Minimum direct gaps for a set of crystals that contain nitrogen

VASP was used to compute the minimum direct gaps of 15 crystals that contain nitrogen with HSEsol. The table collects the results. These calculations start from structures that were already relaxed with r2SCAN. The mean atomic mass is not a calculated result. It follows directly from each formula.

```
crystal	mean atomic mass (u)	minimum direct gap (eV)
CuBiNF (P3m1)	76	1.40
InN (wurtzite)	64	0.63
ScIn2N3 (Cmc2_1)	53	2.64
Y3Sc2In3N8 (Cm)	51	2.21
Sr2CrN3 (P-1)	45	2.02
Y3Sc2Ga3N8 (Cm)	42	2.47
ScAl2InN4 (P3m1)	34	2.80
Ge2SiN4 (spinel)	33	2.93
MgGeN2 (P3m1)	31	1.43
ScN (rock salt)	29	1.95
ScAl3N4 (Pm-3m)	23	3.33
AlN (rock salt)	20	7.34
CaCN2 (R-3m)	20	5.49
AlBN2 (P3m1)	16	6.56
CN (Pnnm)	13	6.03
```

At the top for minimum direct gap stands AlN, with 7.34 eV. At the bottom stands InN, with 0.63 eV. Crystals with a higher mean atomic mass mostly have a smaller minimum direct gap. The rule is not strict, though. ScIn2N3 and MgGeN2 go against the trend. The mean atomic mass is 53 u for ScIn2N3 and 31 u for MgGeN2. But the minimum direct gap is 2.64 eV for ScIn2N3 and 1.43 eV for MgGeN2, so it is larger for ScIn2N3. Group the crystals by whether they contain aluminium. The 4 that do have a mean minimum direct gap of 5.01 eV. The others have 2.65 eV.